### Crystals of space group I4mm that contain nitrogen, with lattice parameter a, minimum optical phonon frequency and formation energy

Listed: lattice parameter a, minimum optical phonon frequency and formation energy of 14 crystals of space group I4mm that contain nitrogen, computed with MACE-MPA-0 in MACE.

| crystal | a (Å) | min. optical phonon at Γ (cm⁻¹) | formation energy (eV/atom) |
|---|---|---|---|
| ZrHfCrN3 | 3.18 | 113 | -1.32 |
| HfTi2N2O | 3.07 | 124 | -2.03 |
| ZrTi3VN5 | 3.05 | 103 | -1.58 |
| ZrTi5CrN7 | 3.04 | 76 | -1.54 |
| Hf3VCN3 | 4.49 | 128 | -1.45 |
| Y2AlGa2N5 | 3.37 | -337 | -0.79 |
| YScAlN3 | 3.28 | -292 | -1.39 |
| YSc3AlN5 | 3.25 | -258 | -1.63 |
| Zr2NbCN2 | 3.25 | 110 | -1.28 |
| ZrHfVN3 | 3.15 | 106 | -1.50 |
| ZrHf3CN3 | 4.56 | 115 | -1.65 |
| ZrTi3TaN5 | 3.09 | 85 | -1.58 |
| HfCrAlN3 | 3.06 | 122 | -1.07 |
| ZrTi3NbN5 | 3.10 | 92 | -1.58 |

Of all entries, Hf3VCN3 has the highest minimum optical phonon frequency (128 cm⁻¹) and Y2AlGa2N5 the lowest (-337 cm⁻¹). In this table, the formation energy does not follow the minimum optical phonon frequency in any clear way. Down one group of the periodic table, with all else fixed, the minimum optical phonon frequency decreases steadily: ZrTi3VN5 103 cm⁻¹, ZrTi3NbN5 92 cm⁻¹, ZrTi3TaN5 85 cm⁻¹. Any frequency given as negative is imaginary. The presence of such a mode indicates that the structure is unstable in this form.